We calculated volume per atom and density for 11 crystals of space group Pm that contain antimony with MACE-MPA-0, running MACE. The values follow. The mean atomic mass is not a calculated result but follows from the formula.

| crystal | volume per atom (Å³) | mean atomic mass (u) | density (g/cm³) |
|---|---|---|---|
| Mn2Rh2Bi3Sb | 21.963 | 133.0 | 10.1 |
| Sn2BiSb3Te8 | 32.575 | 130.9 | 6.7 |
| GeSnBiSb3Te8 | 31.701 | 127.6 | 6.7 |
| In4Sb2AsP | 31.780 | 101.1 | 5.3 |
| In4SbAs2P | 30.426 | 95.2 | 5.2 |
| AlIn2BSb4 | 29.908 | 94.3 | 5.2 |
| ReMo3Sb2S4 | 19.030 | 84.6 | 7.4 |
| Ga4Sb2AsP | 25.720 | 78.5 | 5.1 |
| Al4In4SbAs7 | 26.986 | 75.8 | 4.7 |
| Al4Sb2AsP | 25.512 | 57.2 | 3.7 |
| AlB3Sb2As2 | 18.527 | 56.6 | 5.1 |

The highest density is that of Mn2Rh2Bi3Sb, at 10.1 g/cm³, and the lowest is that of Al4Sb2AsP, at 3.7 g/cm³. Where the density is higher, the mean atomic mass is mostly higher too. An exception is ReMo3Sb2S4. Its density, 7.4 g/cm³, is higher than that of In4Sb2AsP, 5.3 g/cm³, but its mean atomic mass, 84.6 u, is lower than the 101.1 u of In4Sb2AsP. In4Sb2AsP is less dense than ReMo3Sb2S4 despite heavier atoms. Its atoms take up more room, at 31.780 Å³ against 19.030 Å³ per atom, and that accounts for the difference. The density hardly separates In4SbAs2P (5.2 g/cm³) from AlB3Sb2As2 (5.1 g/cm³). Their mean atomic masses, 95.2 u and 56.6 u, are clearly apart. Split by whether they contain bismuth, the crystals give mean densities of 7.8 g/cm³ for the 3 that do and 5.2 g/cm³ for the others. For Al4Sb2AsP 3.7 g/cm³, Ga4Sb2AsP 5.1 g/cm³, In4Sb2AsP 5.3 g/cm³, which differ only in one element from the same group, the density rises steadily.